Calculations with PBEsol in VASP 6.6.1 gave the density of states near the Fermi level and heat capacity at 300 K shown below for 10 crystals with the half-Heusler structure.

| crystal | DOS within 0.2 eV of the Fermi level (states/eV per atom) | isobaric heat capacity at 300 K (J/(K·mol of atoms)) |
|---|---|---|
| LuAuSn | 0.07 | 24.75 |
| RuMoSi | 0.18 | 22.42 |
| ScAgSn | 0.15 | 24.34 |
| ScCuSn | 0.17 | 23.98 |
| AlCuAg | 0.39 | 24.38 |
| LiTlGe | 0.13 | 24.41 |
| HfPdSn | 0.69 | 24.18 |
| HfNiSn | 0.80 | 23.82 |
| LiMgBi | 0.25 | 23.99 |
| CaAuSb | 0.08 | 24.78 |

- The density of states near the Fermi level ranges from 0.07 states/eV per atom for LuAuSn to 0.80 states/eV per atom for HfNiSn.
- The density of states near the Fermi level and the heat capacity at 300 K tend to move in opposite directions. Where the density of states near the Fermi level is higher, the heat capacity at 300 K is mostly lower.
- The tendency does not hold for AlCuAg and ScCuSn. Although AlCuAg has the higher density of states near the Fermi level, 0.39 states/eV per atom against 0.17 states/eV per atom, its heat capacity at 300 K of 24.38 J/(K·mol of atoms) is higher than the 23.98 J/(K·mol of atoms) of ScCuSn.